The 9 crystals of space group C2/m that contain molybdenum in the following table were each treated with PBEsol in the unnamed code, and the table shows the calculated transverse speed of sound and shear modulus.

```
crystal,transverse speed of sound (km/s),shear modulus (GPa)
HfMo2N3,4.4,209.6
Mo6C5,3.8,127.5
Ba3MoO6,1.9,21.7
TaV2MoC4,4.8,208.6
VMoSi4,5.4,160.9
Ta4NbMo,2.1,63.5
NbCo4Mo,3.1,95.0
TiMo6,3.3,105.5
NbW4Mo,3.0,142.7
```

Of the crystals in the table, HfMo2N3 has the highest shear modulus (209.6 GPa) and Ba3MoO6 the lowest shear modulus (21.7 GPa). On the whole, the transverse speed of sound is higher where the shear modulus is higher. The trend does not hold everywhere. Compare HfMo2N3 and VMoSi4, with a shear modulus of 209.6 GPa and 160.9 GPa respectively. Although HfMo2N3 has the higher shear modulus, its transverse speed of sound of 4.4 km/s is lower than the 5.4 km/s found for VMoSi4.